### Single layers: mean nearest-neighbour distance and effective electron mass

Below are the mean nearest-neighbour distance and effective electron mass of 14 single layers. Each value was computed with rev-vdW-DF2 in VASP.

| crystal | mean nearest-neighbour distance (Å) | electron mass (mₑ) |
|---|---|---|
| Ge2Sn2Se3S | 2.592 | 0.21 |
| Ga2SeS | 2.388 | 0.18 |
| Sn2TeSe | 2.821 | 0.09 |
| WS2 | 2.415 | 0.32 |
| CdPb3O4 | 2.303 | 0.54 |
| Sn4SeS3 | 2.648 | 0.20 |
| As | 2.492 | 0.23 |
| Sb2S2O | 2.300 | 0.67 |
| Zr2Se3S | 2.626 | 0.38 |
| PdPtSe2S2 | 2.305 | 0.83 |
| HfPtSe2S2 | 2.480 | 0.42 |
| GeBiSbTe4 | 3.019 | 0.09 |
| AgBiP2Se6 | 2.347 | 0.19 |
| Sb2Te2Se | 2.947 | 0.10 |

Crystals with a larger effective electron mass tend to have a smaller mean nearest-neighbour distance. The tendency does not hold for Zr2Se3S and Ga2SeS. The effective electron mass of Zr2Se3S, 0.38 mₑ, is larger than that of Ga2SeS, 0.18 mₑ, but its mean nearest-neighbour distance, 2.626 Å, is larger than the 2.388 Å of Ga2SeS. Another exception is As. Its effective electron mass of 0.23 mₑ is larger than the 0.19 mₑ of AgBiP2Se6, yet its mean nearest-neighbour distance, 2.492 Å, is larger than that of AgBiP2Se6 (2.347 Å).